## Calculated density of states near the Fermi level and work function for films with (11-20) faces

Each row of the table is one of 17 films with (11-20) faces. The columns hold density of states near the Fermi level and work function, and these were computed in GPAW with r2SCAN. These results rest on structures relaxed with PBE, which is another method than the one used here.

```
crystal            crystal structure                    film  DOS within 0.2 eV of the Fermi level (states/eV per atom)  work function (eV)
Mo5Ge2C3(11-20)                    –  7 Å, Ge at the surface                                                       0.61               4.735
Si4GePb(11-20)                  P3m1                   4.1 Å                                                       0.51               4.689
WMo2N3(11-20)                      –   9 Å, W at the surface                                                       0.59               4.686
Si2GeC(11-20)                    R3m                   6.9 Å                                                       0.23               4.601
InAgAu3(11-20)                  P3m1                   6.9 Å                                                       0.38               4.593
TiTaSi2(11-20)                  R-3m                   3.6 Å                                                       0.53               4.502
YGa2(11-20)                   P6/mmm                  12.7 Å                                                       0.54               4.389
CaAlSi(11-20)                  P-6m2                   8.4 Å                                                       0.48               4.205
NbN(11-20)                   WC type                  14.8 Å                                                       0.33               4.152
LiCuPb(11-20)               P6_3/mmc                   7.0 Å                                                       0.39               4.135
LiHfGa(11-20)                  P-6m2                  11.0 Å                                                       0.91               4.036
CaSi2(11-20)                       –  8 Å, Ca at the surface                                                       0.31               3.873
Li6Ga2InHg(11-20)                  –  9 Å, Hg at the surface                                                       0.34               3.710
TaVC(11-20)                     P3m1                   7.6 Å                                                       0.69               3.568
TiAl(11-20)                  WC type                  10.1 Å                                                       0.70               3.456
HfGa(11-20)                  WC type                   9.4 Å                                                       0.75               3.120
Ca2P(11-20)                     R-3m                  14.6 Å                                                       0.43               2.919
```

The density of states near the Fermi level is highest for LiHfGa(11-20) (0.91 states/eV per atom) and lowest for Si2GeC(11-20) (0.23 states/eV per atom). Put the density of states near the Fermi level column next to the work function column and no pattern appears. In this set there is no clear link between them.